**Band gaps of crystals with the spinel structure**

Calculations with PBEsol in FLEUR MaX-R8.1 gave band gaps for 8 crystals with the spinel structure, as tabulated below. Structural relaxation was done separately, with PBE, before these runs. Unlike the other columns, mean atomic mass follows from the formula alone.

```
crystal  band gap (eV)  mean atomic mass (u)
CaRh2O4            1.1                 44.27
Cr2CuS4            0.0                 42.25
MgRh2O4            1.0                 42.02
Ga2CuO4            0.0                 38.14
Mg2SnO4            1.8                 33.05
MgGa2O4            3.0                 32.54
ZnAl2O4            3.8                 26.19
Mg2SiO4            4.7                 20.10
```

Mean atomic mass and band gap tend to move in opposite directions: where mean atomic mass is higher, band gap is usually smaller. An exception: CaRh2O4 has a mean atomic mass of 44.27 u against 38.14 u for Ga2CuO4, so the higher value, but a band gap of 1.1 eV against 0.0 eV, which is larger.